Computed band gap and effective electron mass of selected sheets that contain sulfur

We computed the band gap and effective electron mass of 6 sheets that contain sulfur with PBEsol in GPAW 26.7.0. The values are listed below.

```
crystal      band gap (eV)  electron mass (mₑ)
As2Te2S              0.707                 0.1
BiSb3S6              0.641                 0.2
Ga8Se5S3             2.185                 0.2
Sn4SeS7              1.340                 0.4
TiSn3S8              0.425                 0.4
Ta2BiSbS4O4          2.114                 0.5
```

Among the crystals in the table, Ga8Se5S3 has the largest band gap (2.185 eV) and TiSn3S8 has the smallest band gap (0.425 eV). Knowing the effective electron mass of a crystal in this set tells one little about its band gap.